# Maximum zone-centre phonon frequency without LO shift, band gap and minimum optical phonon frequency of crystals that contain oxygen

The values in the table are computed ones: the maximum zone-centre phonon frequency without LO shift, band gap and minimum optical phonon frequency of 7 crystals that contain oxygen, from vdW-DF-C09 runs in SIESTA.

```
crystal	structure	max. phonon at Γ, no LO shift (cm⁻¹)	band gap (eV)	min. optical phonon at Γ (cm⁻¹)
CoPtO2	R-3m	705.9	0.00	156.46
Sc3CuO	Pm-3m	532.6	0.00	117.08
CoPtSeO	R3m	617.6	0.00	98.37
PbTiO3	P4mm	570.8	1.70	58.09
Sr2PbO4	I4/mmm	652.0	1.10	-57.80
LiSbSeO	R3m	347.6	1.34	-88.76
InOF	Fddd	603.0	1.28	-93.55
```

Most crystals with a higher minimum optical phonon frequency show a smaller band gap, but this holds as a tendency rather than a rule. An example that breaks the trend is PbTiO3, which has a higher minimum optical phonon frequency than InOF (58.09 cm⁻¹ and −93.55 cm⁻¹) but a band gap that is larger (1.70 eV and 1.28 eV). When reading the phonon frequencies below, treat any negative entry as an imaginary frequency, which tells us that the structure is not stable as it stands.